Crystals that contain nitrogen: effective electron mass and band gap

Calculated values of the effective electron mass and band gap follow for 9 crystals that contain nitrogen. The method is PBEsol+D3, and the program is GPAW. The structures used here are those relaxed with PBE. The mean atomic mass requires no calculation beyond the formula.

| crystal | electron mass (mₑ) | band gap (eV) | mean atomic mass (u) |
|---|---|---|---|
| Mg2SiGeN4 (Pc) | 0.287 | 3.16 | 25.67 |
| MgZn3Si2Ge2N8 (P1) | 0.255 | 2.69 | 33.37 |
| Al2InN3 (P-3m1) | 0.353 | 2.28 | 35.13 |
| SiGe4SnN8 (P1) | 0.198 | 1.29 | 39.24 |
| AlGaInN3 (Cm) | 0.151 | 1.17 | 42.26 |
| Al2Ga2P3N (Pm) | 0.180 | 0.99 | 37.54 |
| Al2Ga2P3N (Cm) | 0.196 | 0.93 | 37.54 |
| Ge2SnN4 (Cc) | 0.127 | 0.57 | 45.71 |
| AlIn2N3 (I-4m2) | 0.065 | 0.36 | 49.77 |

The largest effective electron mass belongs to Al2InN3 (0.353 mₑ), the smallest effective electron mass to AlIn2N3 (0.065 mₑ). A higher mean atomic mass generally goes with a smaller effective electron mass. Compare SiGe4SnN8 with Al2Ga2P3N (Pm): the mean atomic mass is 39.24 u and 37.54 u, so SiGe4SnN8 has the higher mean atomic mass. The effective electron mass of SiGe4SnN8 (0.198 mₑ) is nevertheless larger than that of Al2Ga2P3N (Pm) (0.180 mₑ).